# Table of formation energy, effective hole mass and mean nearest-neighbour distance for crystals of space group P1

Here are 16 crystals of space group P1. The columns show formation energy, effective hole mass and mean nearest-neighbour distance. These are calculated values. The method is PBEsol, and the program is VASP.

| crystal | formation energy (eV/atom) | hole mass (mₑ) | mean nearest-neighbour distance (Å) |
|---|---|---|---|
| ScAl3B2N6 | −1.33 | 0.8 | 1.7077 |
| Mg3ZnSi2Ge2O12 | −2.42 | 2.4 | 1.7533 |
| Mg3ZnSi2Sn2O12 | −2.32 | 2.6 | 1.8360 |
| TaNb5O15 | −2.75 | 2.0 | 1.9207 |
| LaScTaNbO8 | −3.19 | 2.0 | 1.9549 |
| Mg4ZnCdO6 | −2.22 | 1.1 | 1.9861 |
| Zn2Ag4Si2S5O3 | −0.86 | 1.2 | 2.0122 |
| Zr3HfO8 | −3.60 | 1.9 | 2.0796 |
| Al3Ga5Te2Se2S4 | −0.51 | 0.8 | 2.3611 |
| AlGa3TeSeS2 | −0.49 | 0.7 | 2.3706 |
| Si8GeSn | 0.04 | 0.2 | 2.3798 |
| AlGa3Te2Se2S2 | −0.58 | 0.5 | 2.3800 |
| Zn2CdSe2S | −0.65 | 0.3 | 2.4075 |
| AlGaIn4P6 | −0.28 | 0.2 | 2.4370 |
| Ba2SeS3 | −1.47 | 1.2 | 2.5049 |
| Zn12Te10SeS | −0.44 | 0.2 | 2.5276 |

Among these crystals, Zn12Te10SeS has the largest mean nearest-neighbour distance. ScAl3B2N6 has the smallest one. There is an inverse trend here. Where the effective hole mass is larger, the mean nearest-neighbour distance is mostly smaller. An exception is Zr3HfO8 compared with ScAl3B2N6. Its effective hole mass is larger: 1.9 mₑ versus 0.8 mₑ. Its mean nearest-neighbour distance is larger: 2.0796 Å versus 1.7077 Å.